For 7 crystals that contain chromium, maximum atomic spin moment and degree of spin polarisation near the Fermi level as calculated with PBE using VASP 6.6.1. Crystal structures relaxed with PBEsol before these calculations. Mean atomic mass: from the formula, not from the calculations.

| crystal | mean atomic mass (u) | max. spin moment of an atom (μB) | degree of spin polarisation (%) |
|---|---|---|---|
| CrNiSb (half-Heusler) | 77.5 | 2.9 | 91.0 |
| ScCr2CuSe6 (R3) | 68.6 | 2.6 | 46.2 |
| CrGa4 (Immm) | 66.2 | 2.0 | 32.2 |
| TaCrC2 (R-3m) | 64.2 | 1.8 | 30.0 |
| NbCr2AlTe6 (R3) | 98.9 | 2.7 | 29.9 |
| HfCrN2 (P-3m1) | 64.6 | 2.3 | 27.9 |
| CrHg2Ge2 (Imm2) | 119.7 | 3.7 | 20.7 |

The largest maximum atomic spin moment belongs to CrHg2Ge2 at 3.7 μB, the smallest maximum atomic spin moment to TaCrC2 at 1.8 μB. Where mean atomic mass is higher, maximum atomic spin moment is mostly larger as well. CrGa4 and HfCrN2 go against this. CrGa4 has the higher mean atomic mass (66.2 u against 64.6 u) but a smaller maximum atomic spin moment (2.0 μB against 2.3 μB).